**Crystals of three elements: density of states near the Fermi level and density**

For 6 crystals of three elements, the density of states near the Fermi level and density were calculated with WC using ABINIT 10.8.3, and the results are collected in the following table. The mean atomic mass is not a result of the calculations. It follows directly from the chemical formula.

```
crystal            DOS within 0.2 eV of the Fermi level (states/eV per atom)  mean atomic mass (u)  density (g/cm³)
Ga2RhRu (Heusler)                                                      0.284                 85.86             10.6
LiGa2Ru (Heusler)                                                      0.409                 61.86              7.6
HfTaC2 (P4/mmm)                                                        0.269                 95.87             13.8
NbSiC2 (P6_3mc)                                                        0.415                 36.25              5.0
HfNbC2 (P4/mmm)                                                        0.299                 73.85             10.5
AgOsS3 (R3c)                                                           0.667                 78.86              7.5
```

The density and the density of states near the Fermi level tend to move in opposite directions: most crystals with a higher density have a lower density of states near the Fermi level. A case that does not fit is that of AgOsS3 and NbSiC2. The density is 7.5 g/cm³ for AgOsS3 and 5.0 g/cm³ for NbSiC2, and the density of states near the Fermi level is 0.667 states/eV per atom and 0.415 states/eV per atom, so the crystal with the higher density here has the higher density of states near the Fermi level. The crystals LiGa2Ru and AgOsS3 have nearly the same density (7.6 g/cm³ and 7.5 g/cm³), but clearly different values of density of states near the Fermi level (0.409 states/eV per atom and 0.667 states/eV per atom).